Films that contain tungsten: density of states near the Fermi level and mean nearest-neighbour distance

For 15 films that contain tungsten, the density of states near the Fermi level and mean nearest-neighbour distance were calculated with PBEsol using VASP, and the results are given below.

```
crystal	crystal structure	film	DOS within 0.2 eV of the Fermi level (states/eV per atom)	mean nearest-neighbour distance (Å)
NiW(110)	P4/mmm	9.4 Å	0.91	2.55
WMo2Si6(001)	Immm	9.6 Å	0.49	2.55
WMo3N2(100)	Imm2	4.2 Å	0.92	2.08
WP(100)	I4_1md	8.0 Å	0.51	2.39
Nb3Pt2W3Si6Ge4(100)	–	12 Å, Pt at the surface	0.49	2.63
ZrWTe8(100)	P422	13.0 Å	0.59	2.84
WO2(100)	rutile	5.0 Å	0.53	1.94
RuWO4(100)	–	10 Å, O at the surface	0.59	1.92
RuWMo(001)	–	13 Å, Ru at the surface	1.16	2.61
WMo(001)	Pmmm	6.7 Å	0.87	2.66
NbWC(11-20)	P3m1	6.2 Å	0.82	2.08
Ti2WSi6(001)	C2/m	9.1 Å	0.56	2.57
TiWO4(100)	Pmn2_1	7.1 Å	0.42	1.88
W2Mo(001)	Fmmm	6.7 Å	0.90	2.66
MnW(010)	Cmmm	10.7 Å	1.05	2.54
```

The mean nearest-neighbour distance does not follow the density of states near the Fermi level in any clear way for these crystals.